### Computed density and volume per atom of crystals that contain selenium

Here are density and volume per atom for 7 crystals that contain selenium. The calculations used r2SCAN+rVV10 and were carried out in the unnamed plane-wave code.

\begin{tabular}{lrrr}
\hline
crystal & structure & density (g/cm³) & volume per atom (Å³) \\
\hline
Pt2SeSO2 & Pm & 10.09 & 14.6 \\
Pt2Mo2Te7Se & Pm & 8.34 & 25.8 \\
Mo2Te3Se & P3m1 & 7.44 & 24.3 \\
Sn2SeS & R-3m & 5.68 & 25.5 \\
CuGeAsSe & R3m & 5.61 & 21.5 \\
Th2SeS5 & Pm & 5.54 & 26.3 \\
GeSnSeS & Pm & 5.19 & 24.2 \\
\hline
\end{tabular}

The volume per atom ranges from 14.6 Å³ for Pt2SeSO2 to 26.3 Å³ for Th2SeS5. Knowing the volume per atom of a crystal here says little about its density. Density is the mean atomic mass divided by the volume per atom. With mass in u and volume in Å³, multiplying by 1.6605 gives g/cm³. Pt2Mo2Te7Se and Sn2SeS share almost the same volume per atom: 25.8 Å³ against 25.5 Å³. Their density differs clearly: 8.34 g/cm³ against 5.68 g/cm³.